**Computed maximum atomic spin moment and gap between filled and empty levels for point defects in crystals that contain oxygen**

Below are 9 point defects in crystals that contain oxygen. The maximum atomic spin moment and gap between filled and empty levels in the table come from r2SCAN calculations run in VASP.

| crystal | crystal structure | defect | max. spin moment of an atom (μB) | gap between filled and empty levels (eV) |
|---|---|---|---|---|
| In2CdO4 | spinel | 6.25% Mg | 0.07 | 0.000 |
| CaO2 | C2/c | Na-doped, cell of 54 atoms | 0.11 | 0.042 |
| LaYTa2O8 | C2 | Cu interstitial, cell of 25 atoms | 0.15 | 0.337 |
| TiO2 | I4_1/amd | La-doped, cell of 30 atoms | 0.18 | 0.000 |
| Bi2O3 | P31c | Ge-doped, cell of 40 atoms | 0.31 | 1.150 |
| MgV2O6 | Amm2 | P-doped, cell of 36 atoms | 0.38 | 0.406 |
| MgZnO2 | P3m1 | 2.78% N | 0.51 | 0.709 |
| ThHf2O6 | P-31m | 16.7% N | 0.55 | 1.520 |
| Mn3O4 | I4_1/amd | 8.33% Zn | 4.43 | 0.546 |

There is a tendency for the maximum atomic spin moment to be larger where the gap between filled and empty levels is larger. Compare Ge-doped Bi2O3 with Mn3O4 with 8.33% Zn: at 1.150 eV against 0.546 eV, the gap between filled and empty levels of Ge-doped Bi2O3 is larger, while its maximum atomic spin moment of 0.31 μB is smaller than the 4.43 μB of Mn3O4 with 8.33% Zn. The maximum atomic spin moment ranges from 0.07 μB for In2CdO4 with 6.25% Mg up to 4.43 μB for Mn3O4 with 8.33% Zn.